Carbon-doped crystals: computed distance to the site's neighbours, change in volume per atom and substitution energy

We look at 14 carbon-doped crystals in this table. The distance to the site's neighbours, change in volume per atom and substitution energy were calculated with SevenNet-l3i5, using SevenNet.

| crystal | crystal structure | defect | mean distance to neighbours (Å) | change in volume (%) | substitution energy (eV) |
|---|---|---|---|---|---|
| Si4GeSnN8 | Pm | C-doped, cell of 28 atoms | 1.807 | 1.7 | 3.11 |
| WMo3N4 | P-3m1 | C-doped, cell of 32 atoms | 2.154 | 0.3 | 0.32 |
| CsOs2O6 | Fd-3m | C-doped, cell of 36 atoms | 1.870 | 0.5 | 3.62 |
| LaRh3B | Pm-3m | C-doped, cell of 40 atoms | 2.081 | −0.1 | 1.42 |
| Ga6PN5 | Cm | C-doped, cell of 24 atoms | 1.961 | 0.1 | 1.79 |
| GaIn3AsN3 | Cm | C-doped, +1% biaxial strain in the (11-20) plane, cell of 32 atoms | 2.138 | −0.7 | 1.53 |
| Sc3Al2N5 | C2/m | C-doped, cell of 30 atoms | 2.183 | 0.9 | 3.40 |
| Si7Ge3 | Imm2 | C-doped, cell of 30 atoms | 1.986 | −4.0 | 1.11 |
| BaMn2P2 | I4/mmm | C-doped, cell of 25 atoms | 1.985 | −1.6 | 1.61 |
| Al3B2As3P2 | R3m | C-doped, cell of 30 atoms | 1.617 | −3.1 | 1.04 |
| Zr2HfN3 | P-3m1 | C-doped, cell of 36 atoms | 2.314 | 0.5 | 1.88 |
| LaY2N3 | P-3m1 | C-doped, cell of 24 atoms | 2.574 | 0.7 | 3.44 |
| Hf3N4 | I-43d | C-doped, cell of 28 atoms | 2.423 | 0.6 | 2.85 |
| InAlN2 | Cm | C-doped, +1% biaxial strain in the (10-10) plane, cell of 32 atoms | 2.069 | 0.5 | 3.03 |

The substitution energy spans a range from 0.32 eV for C-doped WMo3N4 to 3.62 eV for C-doped CsOs2O6. In most cases a higher substitution energy goes with a larger change in volume per atom. Compare C-doped BaMn2P2 with C-doped WMo3N4. The substitution energy is 1.61 eV for C-doped BaMn2P2 and 0.32 eV for C-doped WMo3N4. By the tendency, you would expect the opposite of what we find: the change in volume per atom of C-doped BaMn2P2 is smaller, −1.6 % against 0.3 %.